We calculate the mean nearest-neighbour distance and Debye temperature of 13 crystals that contain aluminium with GFN1-xTB, using tblite 0.8.0, and collect the values in the table below. The mean atomic mass in the table follows from the formula and is not a calculated result.

| crystal | mean nearest-neighbour distance (Å) | elastic Debye temperature (K) | mean atomic mass (u) |
|---|---|---|---|
| Al2AsP (P4/mmm) | 2.5542 | 413.64 | 40 |
| Al2In3P5 (R3m) | 2.4841 | 313.74 | 55 |
| AlGa2As3 (P3m1) | 2.4563 | 286.36 | 65 |
| AlGa3SbP3 (P3m1) | 2.4334 | 304.44 | 56 |
| Al2GaAs3 (Cc) | 2.4285 | 303.95 | 58 |
| Al4GaP5 (R3m) | 2.4038 | 459.67 | 33 |
| Al3As2P (P6_3mc) | 2.3941 | 362.91 | 44 |
| Al4SbAsP2 (R3m) | 2.3926 | 264.85 | 46 |
| Al8As5P3 (Pm) | 2.3909 | 369.53 | 43 |
| Al2AsP (C2) | 2.3877 | 391.64 | 40 |
| AlGa4As4N (I-4m2) | 2.3599 | 297.92 | 62 |
| Al5BP6 (Cm) | 2.2623 | 499.93 | 28 |
| AlB4AsN4 (Cm) | 1.5287 | 471.12 | 20 |

The table shows a tendency for the mean atomic mass to decrease as the Debye temperature increases. The tendency does not hold between Al2GaAs3 and Al4SbAsP2: the Debye temperature is 303.95 K for Al2GaAs3 and 264.85 K for Al4SbAsP2, but the mean atomic mass is 58 u for Al2GaAs3 and 46 u for Al4SbAsP2, so Al2GaAs3 has the higher mean atomic mass. The highest Debye temperature belongs to Al5BP6 (499.93 K), the lowest to Al4SbAsP2 (264.85 K).